Results for point defects in crystals that contain rhenium: density of states near the Fermi level and substitution energy

Listed below are 6 point defects in crystals that contain rhenium with their density of states near the Fermi level and substitution energy. All values were calculated with PBE in CP2K.

<table>
<tr><th>crystal</th><th>crystal structure</th><th>defect</th><th>DOS within 0.4 eV of the Fermi level (states/eV per atom)</th><th>substitution energy (eV)</th></tr>
<tr><td>Ru3Re</td><td>P6_3/mmc</td><td>Mo-doped, cell of 24 atoms</td><td>0.74</td><td>0.04</td></tr>
<tr><td>Re2PbO6</td><td>R-3m</td><td>In-doped, cell of 27 atoms</td><td>0.33</td><td>0.45</td></tr>
<tr><td>ReMoTe2S2</td><td>Imm2</td><td>Bi-doped, cell of 24 atoms</td><td>0.46</td><td>2.13</td></tr>
<tr><td>Na2Re2AsP</td><td>P4mm</td><td>Se-doped, +3% biaxial strain in the (001) plane, cell of 24 atoms</td><td>0.51</td><td>0.77</td></tr>
<tr><td>NbReSi</td><td>P-62m</td><td>As-doped, cell of 27 atoms</td><td>0.51</td><td>1.23</td></tr>
<tr><td>ReMoO6</td><td>P4mm</td><td>Nb-doped, cell of 32 atoms</td><td>0.16</td><td>−1.94</td></tr>
</table>

Within this table, the substitution energy gives no clear indication of the density of states near the Fermi level. The density of states near the Fermi level is highest for Mo-doped Ru3Re (0.74 states/eV per atom) and lowest for Nb-doped ReMoO6 (0.16 states/eV per atom).